Crystals of three elements: band gaps

This table holds calculated band gaps for 11 crystals of three elements. The method is DD-r2SCANH, and the program is VASP. All structures were first relaxed with HSE06+D3. The calculations here then started from them. Mean atomic mass comes straight from the formula, not from the calculations.

| crystal | band gap (eV) | mean atomic mass (u) |
|---|---|---|
| AlSbBr6 (C2/m) | 4.9 | 78.52 |
| Ga8Se5S3 (P3m1) | 2.4 | 65.55 |
| ZrMo2O8 (P-3m1) | 5.9 | 37.37 |
| Bi2S2O (P4/nmm) | 1.3 | 99.62 |
| AlSbCl6 (C2/m) | 6.2 | 45.18 |
| Bi2TeSe2 (R-3m) | 1.3 | 140.70 |
| Bi2Te2Se (R-3m) | 0.7 | 150.43 |
| H2C7S6 (P-1) | 3.0 | 18.56 |
| AlSbI6 (C2/m) | 3.6 | 113.77 |
| AsOF (Cc) | 7.5 | 36.64 |
| CSO (R3m) | 8.6 | 20.02 |

Crystals with a higher mean atomic mass mostly have a smaller band gap. Compare AlSbCl6 and H2C7S6. The mean atomic mass of AlSbCl6 is higher, 45.18 u against 18.56 u, but its band gap is larger: 6.2 eV against 3.0 eV. The band gap ranges from 0.7 eV for Bi2Te2Se up to 8.6 eV for CSO.